**Computed volume per atom, maximum zone-centre phonon frequency without LO shift and formation energy of selected crystals that contain niobium**

Table contents: volume per atom, maximum zone-centre phonon frequency without LO shift and formation energy of 12 crystals that contain niobium, from PET-OMat-S calculations performed with UPET 0.3.1.

```
crystal,volume per atom (Å³),"max. phonon at Γ, no LO shift (cm⁻¹)",formation energy (eV/atom)
ScNbSn2 (Pmn2_1),22.2,221.82,-0.20
TaNb2Ge6 (C222),16.5,252.90,-0.31
NbWMo2 (Imm2),16.4,267.77,-0.07
Ta2NbP3 (P-3m1),16.3,358.60,-0.47
Nb2Cu3Ag (R-3m),15.0,322.82,0.24
NbAlCoNi (Pmmm),13.4,293.74,-0.28
Ta2NbN3 (P3m1),13.3,665.54,-0.75
NbCrAlC (P6_3mc),13.1,626.78,-0.31
Zr2Hf2NbN5 (I4/mmm),11.7,553.97,-1.65
HfNb6N7 (R-3m),11.2,535.60,-1.04
NbW3C4 (Imm2),10.8,752.39,-0.20
Ti2NbN3 (P-3m1),10.1,568.01,-1.50
```

NbW3C4 has the highest maximum zone-centre phonon frequency without LO shift in the table (752.39 cm⁻¹), and ScNbSn2 has the lowest maximum zone-centre phonon frequency without LO shift (221.82 cm⁻¹). A higher maximum zone-centre phonon frequency without LO shift is mostly accompanied by a smaller volume per atom.

Ta2NbN3 deviates from this trend: its maximum zone-centre phonon frequency without LO shift (665.54 cm⁻¹) exceeds that of HfNb6N7 (535.60 cm⁻¹), yet its volume per atom (13.3 Å³) is larger than that of HfNb6N7 (11.2 Å³). Another exception concerns Ta2NbP3 and NbAlCoNi. Although Ta2NbP3 has the higher maximum zone-centre phonon frequency without LO shift of the two (358.60 cm⁻¹ against 293.74 cm⁻¹), the volume per atom of Ta2NbP3 is larger (16.3 Å³ against 13.4 Å³). The 4 crystals that contain nitrogen have a mean maximum zone-centre phonon frequency without LO shift of 580.78 cm⁻¹, against 387.10 cm⁻¹ for the remainder.